### Computed estimated Vickers hardness, elastic constant C33 and longitudinal speed of sound for crystals that contain arsenic

This table covers 11 crystals that contain arsenic. Its columns give the estimated Vickers hardness, elastic constant C33 and longitudinal speed of sound, computed with PBEsol using VASP.

```
crystal            estimated Vickers hardness (GPa)  C33 (GPa)  longitudinal speed of sound (km/s)
Ga4AsPN2 (P-42m)                               8.88      160.8                               5.929
AlGa4As2P3 (R3m)                               7.19      159.7                               5.752
Al3AsP2 (I-4m2)                                6.58      120.4                               7.024
Ga2SbAs (R3m)                                  5.24      120.7                               4.386
Al4SbAs3 (P3m1)                                5.23      136.5                               5.391
In2BAs2P (I-4m2)                               5.18      130.7                               4.756
AlInAsP (P3m1)                                 5.08      140.2                               5.152
AlGa2In2As5 (R3m)                              4.89      126.1                               4.544
In5As2P3 (I-4m2)                               4.50       87.7                               4.458
In4As3P (R3m)                                  4.18      107.8                               4.196
In4SbAs2P (P3m1)                               3.56      104.3                               3.940
```

In the table, Al3AsP2 has the highest longitudinal speed of sound. That value is 7.024 km/s. At the other end sits In4SbAs2P, with 3.940 km/s. The estimated Vickers hardness and the longitudinal speed of sound tend to move together. A higher estimated Vickers hardness usually comes with a higher longitudinal speed of sound. There can be exceptions.

Ga2SbAs and AlInAsP break the pattern. The estimated Vickers hardness of Ga2SbAs is higher: 5.24 GPa against 5.08 GPa. But its longitudinal speed of sound is lower: 4.386 km/s against 5.152 km/s. Look at the 6 crystals that contain indium. On average their longitudinal speed of sound is 4.508 km/s. For the rest it is 5.696 km/s.